### Crystals that contain scandium: calculated formation energy, density and volume per atom

We calculated the formation energy, density and volume per atom of 18 crystals that contain scandium with PBEsol as implemented in GPAW 26.7.0, and the table that follows reports the values obtained. The mean atomic mass is included for comparison. It follows from the formula and is not an outcome of the calculations.

| crystal | formation energy (eV/atom) | density (g/cm³) | mean atomic mass (u) | volume per atom (Å³) |
|---|---|---|---|---|
| Sc2O3 (P-3m1) | -3.534 | 4.239 | 27.6 | 10.803 |
| Y3ScB8 (P6/mmm) | -0.682 | 4.863 | 33.2 | 11.329 |
| NaScSi2O6 (C2/c) | -2.930 | 3.177 | 22.0 | 11.505 |
| Sc2InN3 (C2/c) | -1.290 | 5.885 | 41.1 | 11.605 |
| Sr2ScVO6 (I4/m) | -3.032 | 5.046 | 36.7 | 12.082 |
| ScInO3 (R32) | -2.599 | 5.680 | 41.6 | 12.148 |
| ScBiO3 (R3m) | -2.394 | 6.962 | 60.4 | 14.403 |
| ScZn2Ru (Heusler) | -0.241 | 7.748 | 69.2 | 14.829 |
| ScZnTlC2 (P-4m2) | 0.704 | 6.987 | 67.7 | 16.100 |
| ScTaSiGe (Pmc2_1) | -0.609 | 8.240 | 81.7 | 16.456 |
| ScZrHf3AlN2 (P3m1) | -1.063 | 9.136 | 90.8 | 16.509 |
| ScAuP (P-62m) | -0.823 | 8.934 | 91.0 | 16.908 |
| ScAgS2 (R-3m) | -1.219 | 4.853 | 54.2 | 18.560 |
| YSc2InAs4 (I4/mmm) | -0.997 | 5.636 | 74.2 | 21.851 |
| ScInGeSe4 (I-4m2) | -0.750 | 5.555 | 78.3 | 23.415 |
| Sc4Te (P-42_1c) | -0.422 | 4.279 | 61.5 | 23.858 |
| CaScSi (P4/nmm) | -0.532 | 2.603 | 37.7 | 24.052 |
| ScBi (rock salt) | -0.746 | 8.058 | 127.0 | 26.164 |

Of all the crystals listed, ScBi shows the largest volume per atom (26.164 Å³) and Sc2O3 the smallest (10.803 Å³). A general tendency emerges from the data, in that a larger volume per atom is usually found in crystals with a higher mean atomic mass. Not all crystals follow the trend, as ScZn2Ru and CaScSi show. The mean atomic mass is higher for ScZn2Ru (69.2 u versus 37.7 u), but the volume per atom of ScZn2Ru, 14.829 Å³, is smaller than that of CaScSi, 24.052 Å³.